Calculations with PBEsol in VASP 6.6.1 were carried out for 8 crystals that contain aluminium. The table gives the resulting longitudinal speed of sound and product of resistivity and mean free path.

```
crystal,longitudinal speed of sound (km/s),resistivity × mean free path (×10⁻¹⁶ Ω m²)
Al3PtRu2 (Cmmm),6.2,15.3
NbAlPtRu (P4mm),5.4,8.9
Al3NiCuRu (P3m1),6.0,9.5
AlMo3 (P4/mmm),6.2,9.1
LiAl2Ir (Heusler),5.5,8.4
Al3Cu2 (P-3m1),6.1,13.1
LiAl3 (Cu3Au type),7.4,8.1
AlAg (NiAs type),4.6,9.9
```

The highest longitudinal speed of sound in the table belongs to LiAl3, at 7.4 km/s. The lowest belongs to AlAg, at 4.6 km/s. Within this set, the longitudinal speed of sound shows no evident dependence on the product of resistivity and mean free path.